**Crystals that contain tellurium: calculated formation energy, density and volume per atom**

Using UPET with PET-OMat-S, we computed the formation energy, density and volume per atom of 11 crystals that contain tellurium, and the table reports the results.

```json
[
  {"crystal": "Co2NiTe4 (spinel)", "formation energy (eV/atom)": -0.2118, "density (g/cm³)": 7.68, "volume per atom (Å³)": 21.2},
  {"crystal": "Hf2AlAsTe2 (P-4m2)", "formation energy (eV/atom)": -0.6921, "density (g/cm³)": 8.72, "volume per atom (Å³)": 22.7},
  {"crystal": "HfTe (NiAs type)", "formation energy (eV/atom)": -0.5563, "density (g/cm³)": 10.88, "volume per atom (Å³)": 23.4},
  {"crystal": "RuTe2 (Pnnm)", "formation energy (eV/atom)": -0.3202, "density (g/cm³)": 8.42, "volume per atom (Å³)": 23.4},
  {"crystal": "Cd4SnTeSe4 (R3m)", "formation energy (eV/atom)": -0.4286, "density (g/cm³)": 6.60, "volume per atom (Å³)": 25.5},
  {"crystal": "Cd4SnTe5 (R-3m)", "formation energy (eV/atom)": -0.2912, "density (g/cm³)": 6.77, "volume per atom (Å³)": 29.6},
  {"crystal": "Sn6Te3Se2S (C2/m)", "formation energy (eV/atom)": -0.3554, "density (g/cm³)": 5.99, "volume per atom (Å³)": 29.7},
  {"crystal": "Mg4BeCdTe6 (Cm)", "formation energy (eV/atom)": -0.7068, "density (g/cm³)": 4.18, "volume per atom (Å³)": 32.6},
  {"crystal": "ZnCdHgTe3 (Cc)", "formation energy (eV/atom)": -0.3574, "density (g/cm³)": 6.18, "volume per atom (Å³)": 34.1},
  {"crystal": "WSnTe8 (P422)", "formation energy (eV/atom)": 0.0464, "density (g/cm³)": 6.37, "volume per atom (Å³)": 34.5},
  {"crystal": "MgCdTe2 (Pmc2_1)", "formation energy (eV/atom)": -0.6706, "density (g/cm³)": 4.59, "volume per atom (Å³)": 35.4}
]
```

Crystals with a larger volume per atom tend to have a lower density, although the trend is not strict. HfTe runs against this trend. Its volume per atom is larger than that of Co2NiTe4 (23.4 Å³ against 21.2 Å³), yet its density is higher (10.88 g/cm³ against 7.68 g/cm³).

The density of HfTe exceeds that of Co2NiTe4 even though each atom in HfTe occupies more room. This is explained by the mean atomic mass of 153.0 u for HfTe, compared with 98.1 u for Co2NiTe4, since the density is the mean atomic mass over the volume per atom. The tendency likewise fails for WSnTe8 and Sn6Te3Se2S. At 34.5 Å³, the volume per atom of WSnTe8 is larger than the 29.7 Å³ of Sn6Te3Se2S, while its density, at 6.37 g/cm³, is higher than that of Sn6Te3Se2S (5.99 g/cm³). Density is the mean atomic mass divided by the volume per atom. Compared with Sn6Te3Se2S, WSnTe8 has the larger volume per atom but also the heavier atoms, 132.3 u against 107.1 u on average. The larger mass is what makes WSnTe8 the denser crystal. Of all entries, HfTe shows the highest density and Mg4BeCdTe6 the lowest, at 10.88 g/cm³ and 4.18 g/cm³ respectively.